**Results for crystals that contain tin: band gap and effective hole mass**

We computed band gap and effective hole mass with r2SCAN in GPAW for 8 crystals that contain tin, and the table gives the results.

```
crystal            band gap (eV)  hole mass (mₑ)
HfSnS3O (Cm)                0.68            1.02
ZrSnS4 (Imma)               0.68            0.73
ZrSnPb2O6 (Cm)              3.02            0.69
Zr2SiSnO8 (Imm2)            3.13            1.74
Y4Hf3SnO14 (R-3m)           4.22            1.12
Si8GeSn3 (C2)               0.49            0.16
MgSnS3 (Cm)                 1.21            1.11
SnCN2 (R-3m)                0.52            0.35
```

Of all entries, Y4Hf3SnO14 has the largest band gap, at 4.22 eV, and Si8GeSn3 the smallest, at 0.49 eV. As a rule, crystals with a larger effective hole mass here also have a larger band gap, though not every pair follows it.

The tendency does not hold for HfSnS3O compared with ZrSnPb2O6. Although the effective hole mass of HfSnS3O is larger, at 1.02 mₑ against 0.69 mₑ, its band gap of 0.68 eV is smaller than the 3.02 eV of ZrSnPb2O6. Among the crystals that contain oxygen, 4 in number, the mean band gap is 2.76 eV. For the other crystals it is 0.72 eV. Although Y4Hf3SnO14 and MgSnS3 share nearly the same effective hole mass, 1.12 mₑ and 1.11 mₑ, their band gaps of 4.22 eV and 1.21 eV are clearly different.